Crystals of space group P4/mmm, with computed maximum zone-centre phonon frequency without LO shift, density of states near the Fermi level and volume per atom

Calculations with PBE in the unnamed plane-wave code were carried out for 16 crystals of space group P4/mmm, and the resulting maximum zone-centre phonon frequency without LO shift, density of states near the Fermi level and volume per atom are tabulated below.

```
crystal    max. phonon at Γ, no LO shift (cm⁻¹)  DOS within 0.2 eV of the Fermi level (states/eV per atom)  volume per atom (Å³)
LiInO                                    360.31                                                       0.16                  13.8
BaZn4Si3                                 342.61                                                       0.23                  19.3
La2AlFeO6                                628.23                                                       0.27                  11.3
CoWSi4                                   424.50                                                       0.29                  14.2
NbSnPb2O6                                605.85                                                       0.32                  14.1
TaNbC2                                   598.81                                                       0.34                  11.2
CoIrSi4                                  392.26                                                       0.35                  14.2
SrPd2As2                                 200.61                                                       0.40                  20.7
LaCuMo2O6                                647.53                                                       0.43                  12.4
MgIn3                                    175.17                                                       0.47                  25.7
GaInTe2                                  114.52                                                       0.48                  28.7
KLaCr2O6                                 535.15                                                       0.49                  11.4
Mn2HgSi                                  339.50                                                       0.67                  14.2
TiVZn6                                   259.33                                                       0.67                  14.5
TaNbRu2                                  198.73                                                       0.87                  16.1
NiMo                                     273.00                                                       1.04                  13.4
```

The highest maximum zone-centre phonon frequency without LO shift in the table is found for LaCuMo2O6, at 647.53 cm⁻¹, and the lowest maximum zone-centre phonon frequency without LO shift for GaInTe2, at 114.52 cm⁻¹. If the crystals are compared pairwise, the one with the larger volume per atom mostly has the lower maximum zone-centre phonon frequency without LO shift. An exception to this is found in CoWSi4 and NiMo. The volume per atom of CoWSi4 is larger (14.2 Å³ against 13.4 Å³), yet its maximum zone-centre phonon frequency without LO shift is higher, at 424.50 cm⁻¹ compared with 273.00 cm⁻¹. The same is observed for LaCuMo2O6 relative to TaNbC2: with 12.4 Å³ against 11.2 Å³, the volume per atom of LaCuMo2O6 is larger, and yet its maximum zone-centre phonon frequency without LO shift is higher, at 647.53 cm⁻¹ compared with 598.81 cm⁻¹. For the 3 crystals that contain lanthanum, the maximum zone-centre phonon frequency without LO shift averages 603.64 cm⁻¹. The remaining crystals average 329.63 cm⁻¹.